Surface energy and density of states near the Fermi level for films with (010) faces that contain tungsten

The data set covers 9 films with (010) faces that contain tungsten. For each crystal it gives surface energy and density of states near the Fermi level, calculated with PBE using CP2K 2026.2.

| crystal | crystal structure | film | surface energy (J/m²) | DOS within 0.2 eV of the Fermi level (states/eV per atom) |
|---|---|---|---|---|
| TaW2CN2(010) | Amm2 | 13.2 Å | 2.419 | 0.282 |
| WMoO4(010) | Cmmm | 14.0 Å | 1.204 | 0.367 |
| TaWO4(010) | Cmmm | 14.2 Å | 1.234 | 0.428 |
| Nb3WSi8(010) | Immm | 8.1 Å | 1.907 | 0.437 |
| W3SiGe5(010) | Fmm2 | 7.1 Å | 1.573 | 0.641 |
| TaW(010) | Cmmm | 18.5 Å | 2.782 | 0.842 |
| WMo2(010) | Fmmm | 6.7 Å | 3.024 | 0.940 |
| NbW2(010) | Fmmm | 4.6 Å | 2.864 | 1.082 |
| TiTaW2(010) | Cmm2 | 9.2 Å | 2.630 | 1.316 |

The densities of states near the Fermi level mostly follow the surface energies. A crystal with a higher surface energy usually has a higher density of states near the Fermi level. TaW2CN2(010) and TaWO4(010) are one exception to this. The surface energy of TaW2CN2(010) is higher (2.419 J/m² against 1.234 J/m²). Its density of states near the Fermi level is lower (0.282 states/eV per atom against 0.428 states/eV per atom). The surface energy ranges from 1.204 J/m² for WMoO4(010) to 3.024 J/m² for WMo2(010).